Formation energy, net spin moment per atom and degree of spin polarisation near the Fermi level of crystals of four elements

The table lists the formation energy, net spin moment per atom and degree of spin polarisation near the Fermi level of 7 crystals of four elements, calculated with PBEsol in the unnamed code.

| crystal | structure | formation energy (eV/atom) | net moment per atom (μB) | degree of spin polarisation (%) |
|---|---|---|---|---|
| Mn2GaAgTe4 | I-42m | -0.0539 | 1.22 | 12 |
| Al4CoAs4Se | R3m | -0.3161 | 0.17 | 13 |
| FeNi3Ir3Ge | P4mm | -0.0951 | 0.42 | 1 |
| CaFeSO | P6_3mc | -1.6272 | 0.99 | 81 |
| Ti3CrCN3 | Cm | -1.3665 | 0.19 | 53 |
| Y2AlFe2Sb | Amm2 | -0.3417 | 0.41 | 11 |
| MnCoB2P2 | Pm | -0.1588 | 0.12 | 2 |

Broadly, a higher formation energy goes with a lower degree of spin polarisation near the Fermi level in this set. Despite a formation energy of -0.0539 eV/atom, higher than the -0.1588 eV/atom of MnCoB2P2, Mn2GaAgTe4 has a degree of spin polarisation near the Fermi level of 12 %, which is higher than the 2 % of MnCoB2P2. The highest formation energy in the table belongs to Mn2GaAgTe4 (-0.0539 eV/atom), the lowest to CaFeSO (-1.6272 eV/atom).